**Density, mean nearest-neighbour distance, minimum optical phonon frequency and maximum zone-centre phonon frequency without LO shift for a set of crystals that contain silicon**

For 6 crystals that contain silicon, we collect here the density, mean nearest-neighbour distance, minimum optical phonon frequency and maximum zone-centre phonon frequency without LO shift as obtained from r2SCAN calculations carried out in VASP.

| crystal | structure | density (g/cm³) | mean nearest-neighbour distance (Å) | min. optical phonon at Γ (cm⁻¹) | max. phonon at Γ, no LO shift (cm⁻¹) |
|---|---|---|---|---|---|
| Si7Sn | P-4m2 | 3.016 | 2.3940 | 83.6 | 493.96 |
| Si3Ge5 | P-43m | 4.287 | 2.4095 | 94.5 | 408.70 |
| SiSnC2 | R3m | 5.189 | 1.8250 | 123.7 | 873.56 |
| Ni3Si | Cu3Au type | 8.142 | 2.4508 | 211.6 | 339.04 |
| TaSiAs | P4/nmm | 9.757 | 2.6095 | 93.2 | 417.89 |
| MgIr2Si | Heusler | 13.562 | 2.5898 | 161.0 | 381.63 |

In most cases, a crystal with a higher density than another also has a larger mean nearest-neighbour distance. Among the departures from this tendency is SiSnC2. Its density of 5.189 g/cm³ exceeds the 3.016 g/cm³ of Si7Sn, whereas its mean nearest-neighbour distance (1.8250 Å) is smaller than the 2.3940 Å found for Si7Sn. Of all entries, MgIr2Si shows the highest density and Si7Sn the lowest.